This table collects calculated bulk modulus, density, formation energy and mean nearest-neighbour distance for 11 crystals of space group P1, obtained with MACE-MPA-0 as implemented in MACE 0.3.16.

```
crystal         bulk modulus (GPa)  density (g/cm³)  formation energy (eV/atom)  mean nearest-neighbour distance (Å)
ZnCd2Hg3Te6                   35.2            6.446                       -0.34                                 2.80
La3Y3TaNbSe14                 38.1            5.772                       -1.47                                 2.70
Al3GaIn6B2Sb12                46.6            5.213                        0.04                                 2.59
MgZn3Hg2Se6                   47.7            5.724                       -0.63                                 2.53
AlGa2In3As6                   57.8            5.003                       -0.30                                 2.53
Al5Sb3AsP                     61.4            3.834                       -0.29                                 2.49
AlGa7C2O8                     80.7            4.437                       -1.53                                 1.88
Al5SbAsP3                     85.1            3.107                       -0.49                                 2.41
LaYSiGeO7                    111.2            4.545                       -3.07                                 1.81
Mg3ZnSi4N8                   169.9            3.482                       -1.14                                 1.84
NiRuSiGe                     171.8            8.369                       -0.41                                 2.39
```

In general, a higher bulk modulus goes with a smaller mean nearest-neighbour distance in this table, though not in every case. This does not hold for NiRuSiGe and LaYSiGeO7. The bulk modulus of NiRuSiGe is higher (171.8 GPa against 111.2 GPa), while its mean nearest-neighbour distance is larger (2.39 Å against 1.81 Å).

Mg3ZnSi4N8 and NiRuSiGe have nearly the same bulk modulus (169.9 GPa and 171.8 GPa) but clearly different values of mean nearest-neighbour distance (1.84 Å and 2.39 Å). At 171.8 GPa, the bulk modulus of NiRuSiGe is the highest in the table, while ZnCd2Hg3Te6 has the lowest, 35.2 GPa. Split by whether they contain silicon, the crystals give mean values of bulk modulus of 151.0 GPa for the 3 that do and 56.6 GPa for those that do not.